# Table of formation energies for crystals of space group P-31m

For 21 crystals of space group P-31m, the formation energies were calculated with PBE in Quantum ESPRESSO 7.5 and are given in the table. The mean atomic mass column is derived from the formula, not from the calculations.

| crystal | formation energy (eV/atom) | mean atomic mass (u) |
|---|---|---|
| Ta2N | -0.92 | 125 |
| Ta6CN2 | -0.84 | 125 |
| Au5Pb2O6 | -0.27 | 115 |
| Zr10CuAuSn6 | -0.57 | 105 |
| Hf4CS2N | -1.43 | 101 |
| Ag5Pb2O6 | -0.47 | 81 |
| Cd2BiAsS6 | -0.20 | 70 |
| Nb2N | -0.96 | 67 |
| Cu5Pb2O6 | -0.59 | 64 |
| SrGeTeS6 | -0.29 | 53 |
| AlGaIn2O4 | -1.75 | 49 |
| Na5Pb2O6 | -1.09 | 48 |
| AlGa2In3Cu6O12 | -1.27 | 45 |
| ScInCu2O4 | -1.73 | 44 |
| TiCr2Mo3N6 | -0.65 | 44 |
| Al2GaIn3Cu6O12 | -1.38 | 43 |
| Ti2CrMo3N6 | -0.84 | 43 |
| ScGaCu2O4 | -1.81 | 38 |
| BaLiGaF6 | -2.91 | 36 |
| Li2HfF6 | -3.48 | 34 |
| Na2VF6 | -2.92 | 23 |

As a tendency, the formation energy increases with the mean atomic mass. Hf4CS2N has a higher mean atomic mass than TiCr2Mo3N6, 101 u against 44 u. Its formation energy is nevertheless lower, -1.43 eV/atom against -0.65 eV/atom. A similar exception appears for Ta2N relative to SrGeTeS6. Its mean atomic mass is higher (125 u against 53 u), while its formation energy is lower (-0.92 eV/atom against -0.29 eV/atom). Averaged over the 3 crystals that contain fluorine, the formation energy is -3.10 eV/atom. The remaining crystals average -0.95 eV/atom. The values of formation energy span from -0.20 eV/atom for Cd2BiAsS6 down to -3.48 eV/atom for Li2HfF6.

Calculations of this kind do not show whether all of these crystals can be made. Some of them exist only on paper.